## Computed surface energy, band gap, work function and density of states near the Fermi level for a set of films that contain barium

Listed in this table are 12 films that contain barium, together with their surface energy, band gap, work function and density of states near the Fermi level. All values were calculated with PBEsol using GPAW 26.7.0.

| crystal | crystal structure | film | surface energy (J/m²) | band gap (eV) | work function (eV) | DOS within 0.2 eV of the Fermi level (states/eV per atom) |
|---|---|---|---|---|---|---|
| BaSrRuO4(100) | I4mm | 9.7 Å | 1.110 | 0.0 | 3.0 | 0.689 |
| BaCoNiAs2(100) | I-4m2 | 7.9 Å | 0.822 | 0.0 | 3.6 | 0.675 |
| BaPtAs(001) | P2_13 | 13.4 Å | 0.787 | 0.0 | 3.3 | 0.409 |
| BaCo2Ge2(100) | I4/mmm | 4.0 Å | 1.302 | 0.0 | 4.5 | 0.697 |
| BaSi(001) | Cmcm | 4.1 Å | 0.628 | 0.0 | 2.2 | 1.135 |
| Ba2N(10-11) | R-3m | 6.7 Å | 0.285 | 0.0 | 2.2 | 0.527 |
| Ba2Ca5(100) | C2/m | 19.7 Å | 0.469 | 0.0 | 2.6 | 1.489 |
| BaPb3(0001) | R-3m | 22.9 Å | 0.453 | 0.0 | 3.2 | 0.507 |
| BaPb(001) | Cmcm | 7.2 Å | 0.554 | 0.0 | 2.8 | 0.968 |
| BaAlSi(11-20) | P-6m2 | 8.6 Å | 0.934 | 0.0 | 3.4 | 0.607 |
| BaFe2As2(100) | I4/mmm | 7.8 Å | 1.138 | 0.0 | 3.5 | 0.789 |
| BaCu2As2(100) | I4/mmm | 4.2 Å | 0.814 | 0.0 | 3.2 | 0.480 |

Crystals with a larger work function tend, on the whole, to have a higher surface energy as well. An exception is found in BaPtAs(001) and BaSrRuO4(100). The work function of BaPtAs(001) is larger (3.3 eV against 3.0 eV), but its surface energy, at 0.787 J/m², is lower than that of BaSrRuO4(100), at 1.110 J/m².

A further exception is found in BaPb3(0001) and BaSi(001): BaPb3(0001) has the larger work function (3.2 eV against 2.2 eV), yet its surface energy (0.453 J/m²) is lower than that of BaSi(001) (0.628 J/m²). The surface energy ranges from 0.285 J/m² for Ba2N(10-11) to 1.302 J/m² for BaCo2Ge2(100).